For this report, the ionisation energy, electron affinity and minimum direct gap of 12 films that contain germanium were calculated with LDA using SIESTA, and the results are collected in the following table. Before these calculations, the structures of the crystals had been relaxed with a different method, PBEsol.

```
crystal         crystal structure             film  ionisation energy (eV)  electron affinity (eV)  minimum direct gap (eV)
SiGe(11-20)              wurtzite  5.9 Å, H-capped                    5.19                     3.0                      2.5
Si3Ge2Sn(100)                Imm2  8.0 Å, H-capped                    4.47                     3.6                      0.9
Ge2N2O(010)                Cmc2_1            5.8 Å                    6.57                     5.0                      1.5
GeO2(101)                  rutile            9.7 Å                    7.51                     6.2                      1.3
SiGe5C6(10-10)               P31m            4.8 Å                    5.03                     4.9                      0.4
ZnGeAsP(11-20)                R3m            3.9 Å                    5.56                     4.4                      1.2
SiGeN2O(010)                   Cc           11.3 Å                    6.80                     4.4                      2.5
GeSe(11-20)                   R3m           21.5 Å                    4.86                     4.4                      0.5
SiGeO4(110)                C222_1           10.0 Å                    8.30                     4.6                      3.8
Ge3Sn(11-20)                  R3m  4.2 Å, H-capped                    4.97                     3.3                      2.0
HfGeO4(001)                I4_1/a           10.4 Å                    7.77                     4.1                      3.9
Si2Ge(11-20)                P-3m1  3.9 Å, H-capped                    5.10                     3.1                      2.0
```

The minimum direct gap ranges from 0.4 eV for SiGe5C6(10-10), which has the smallest minimum direct gap, up to 3.9 eV for HfGeO4(001), which has the largest minimum direct gap. There is a tendency in the table for a higher ionisation energy to go together with a larger minimum direct gap, even if not every crystal fits it. One exception can be seen when comparing GeO2(101) with SiGe(11-20). Although GeO2(101) has the higher ionisation energy (7.51 eV against 5.19 eV), its minimum direct gap of 1.3 eV is smaller than that of SiGe(11-20), which is 2.5 eV. Taking only the 5 crystals that contain oxygen, the mean minimum direct gap is 2.6 eV, while for the remaining crystals it is 1.4 eV.